### Crystals of two elements: minimum direct gap and formation energy

For 11 crystals of two elements, minimum direct gap and formation energy were computed at the PBEsol level using the unnamed code and are summarized in the table.

| crystal | structure | minimum direct gap (eV) | formation energy (eV/atom) |
|---|---|---|---|
| Si3As4 | P31c | 0.26 | 0.106 |
| Si7Ge | R3m | 1.26 | 0.005 |
| ZrC | P6_3mc | 0.61 | -0.269 |
| Cu2O | Pn-3m | 0.56 | -0.381 |
| Li2S | Pn-3m | 3.06 | -0.997 |
| TiS2 | Pca2_1 | 0.41 | -1.224 |
| ZnO | wurtzite | 0.70 | -1.468 |
| Sc2Se3 | Immm | 1.16 | -1.705 |
| BeO | P4_2/mnm | 7.13 | -2.798 |
| LiF | rock salt | 9.05 | -2.959 |
| TiO2 | P3_121 | 3.52 | -3.012 |

The minimum direct gap ranges from 0.26 eV for Si3As4 to 9.05 eV for LiF. In most cases the formation energy is lower where the minimum direct gap is larger. Compared with TiS2, Si7Ge has a larger minimum direct gap (1.26 eV against 0.41 eV), while its formation energy is higher (0.005 eV/atom against -1.224 eV/atom).